We ran r2SCAN+rVV10 in VASP on 7 films that contain magnesium. What came out is the work function and density of states near the Fermi level you see in the table. One thing to know: the crystal structures came from an earlier relaxation with r2SCAN.

```
crystal        crystal structure    film  work function (eV)  DOS within 0.2 eV of the Fermi level (states/eV per atom)
BaMgSi(100)               P4/nmm  11.5 Å               2.942                                                      0.192
LiMgPdSn(110)              F-43m   9.1 Å               3.680                                                      0.317
MgAl2Cu(001)                Cmcm  14.1 Å               4.403                                                      0.346
MgGaNi2(110)             Heusler   8.3 Å               4.375                                                      0.478
Mg4Ni3(110)                 C2/m  11.4 Å               3.683                                                      0.625
MgSc2Ga2(100)             P4/mbm  10.8 Å               3.633                                                      0.823
MgZr(11-20)                 R-3m  10.6 Å               3.466                                                      0.890
```

For the density of states near the Fermi level, the two ends are MgZr(11-20) at 0.890 states/eV per atom and BaMgSi(100) at 0.192 states/eV per atom. The work function doesn't tell you much about the density of states near the Fermi level here. They aren't related in any clear way.